The table below holds 11 crystals of four elements. Its columns give the maximum zone-centre phonon frequency without LO shift, longitudinal speed of sound and volume per atom. The values come from calculations with MACE-MPA-0 in MACE.

```
crystal      structure  max. phonon at Γ, no LO shift (cm⁻¹)  longitudinal speed of sound (km/s)  volume per atom (Å³)
Ba3Zr2PbO9       P-3m1                                724.61                               5.859                 15.74
Y2Al3GaN6           Cm                                713.53                               7.131                 13.11
FeNi2TeO6           R3                                654.22                               6.753                 11.13
Sc2AlRuO6          R-3                                631.48                               7.142                 10.73
AlAu2BiO4        P-3m1                                626.94                               3.860                 14.63
Ba2RuSnO6       P4/mmm                                620.53                               5.883                 14.15
ScZn4AlO7     P6_3/mmc                                600.82                               6.871                 11.75
TaW2Si4Ge2          Cm                                364.33                               6.472                 14.32
Co7PtSiGe7          Cm                                322.27                               5.298                 13.53
AlIn4Sb2As3        R3m                                299.63                               3.834                 31.02
TiTaNbIr9         P4mm                                226.69                               5.724                 14.99
```

Look at the volume per atom and the longitudinal speed of sound side by side. Where the volume per atom is larger, the longitudinal speed of sound is mostly lower. Compare Ba3Zr2PbO9 with AlAu2BiO4. The volume per atom of Ba3Zr2PbO9 is larger, 15.74 Å³ against 14.63 Å³. But the longitudinal speed of sound of Ba3Zr2PbO9 is higher, 5.859 km/s against 3.860 km/s. The range of the longitudinal speed of sound runs from 3.834 km/s for AlIn4Sb2As3 to 7.142 km/s for Sc2AlRuO6.